Calculated minimum direct gap, ionisation energy and electron affinity of films with (110) faces

For 12 films with (110) faces, minimum direct gap, ionisation energy and electron affinity were calculated with HSE06+D3(BJ) in VASP and are tabulated below. Relaxation of the structures was done earlier with PBEsol.

```
crystal       crystal structure                    film  minimum direct gap (eV)  ionisation energy (eV)  electron affinity (eV)
LiAsSe2(110)               C2/m                  10.9 Å                    0.940                    5.47                    4.53
InAs(110)           zinc blende                  12.9 Å                    1.240                    5.24                    4.00
CdGeAs2(110)              I-42d                   8.4 Å                    1.408                    5.35                    4.20
InSb(110)           zinc blende                   9.2 Å                    1.490                    4.92                    3.55
AlSb(110)           zinc blende                   8.7 Å                    1.874                    5.30                    3.98
GaCuSe2(110)              I-42d                   7.9 Å                    2.185                    5.83                    3.65
SrTe(110)             rock salt                   9.4 Å                    2.568                    4.71                    2.25
SiC(110)            zinc blende         9.2 Å, H-capped                    2.979                    5.75                    2.77
CuI(110)            zinc blende                   4.2 Å                    3.283                    5.48                    2.19
SnC(110)            zinc blende         5.3 Å, H-capped                    3.362                    5.20                    2.07
ZnS(110)                      –  10 Å, S at the surface                    3.661                    6.74                    3.07
LiCl(110)             rock salt                   3.6 Å                    6.456                    7.97                    1.52
```

Values of minimum direct gap run from 0.940 eV (LiAsSe2(110)) up to 6.456 eV (LiCl(110)). A larger electron affinity mostly goes with a smaller minimum direct gap. One case against the tendency is ZnS(110) versus SrTe(110): electron affinity 3.07 eV against 2.25 eV, but minimum direct gap 3.661 eV against 2.568 eV, so the minimum direct gap of ZnS(110) is larger. For the 3 entries that contain arsenic, the mean minimum direct gap comes to 1.196 eV, compared with 3.095 eV for the rest.